Table of mean nearest-neighbour distance and surface energy for films with (001) faces

The table below gives the mean nearest-neighbour distance and surface energy of 8 films with (001) faces, calculated with PET-MAD-S 1.6 in UPET 0.3.1.

```json
[
  {"crystal": "In(001)", "crystal structure": "I4/mmm", "film": "4.6 Å", "mean nearest-neighbour distance (Å)": 3.3081, "surface energy (J/m²)": 0.48},
  {"crystal": "NaTl(001)", "crystal structure": "Fd-3m", "film": "3.7 Å", "mean nearest-neighbour distance (Å)": 3.1291, "surface energy (J/m²)": 0.38},
  {"crystal": "LiAg(001)", "crystal structure": "I4_1/amd", "film": "9.1 Å", "mean nearest-neighbour distance (Å)": 2.7509, "surface energy (J/m²)": 0.72},
  {"crystal": "Cd3Se2S(001)", "crystal structure": "Immm", "film": "5.9 Å", "mean nearest-neighbour distance (Å)": 2.7235, "surface energy (J/m²)": 0.68},
  {"crystal": "PbS(001)", "crystal structure": "rock salt", "film": "6.0 Å", "mean nearest-neighbour distance (Å)": 2.6630, "surface energy (J/m²)": 0.13},
  {"crystal": "LaAs2(001)", "crystal structure": "P2_1/c", "film": "10.2 Å", "mean nearest-neighbour distance (Å)": 2.6597, "surface energy (J/m²)": 0.99},
  {"crystal": "VNi2(001)", "crystal structure": "Immm", "film": "11.3 Å", "mean nearest-neighbour distance (Å)": 2.4776, "surface energy (J/m²)": 2.83},
  {"crystal": "Ta2NbC3(001)", "crystal structure": "I4/mmm", "film": "6.7 Å", "mean nearest-neighbour distance (Å)": 2.1682, "surface energy (J/m²)": 1.55}
]
```

In most cases, going to a crystal with a larger mean nearest-neighbour distance brings a lower surface energy. A counterexample is In(001), which has a larger mean nearest-neighbour distance than PbS(001) (3.3081 Å against 2.6630 Å) and still a surface energy that is higher (0.48 J/m² against 0.13 J/m²). Of all the crystals listed, In(001) has the largest mean nearest-neighbour distance (3.3081 Å) and Ta2NbC3(001) the smallest (2.1682 Å).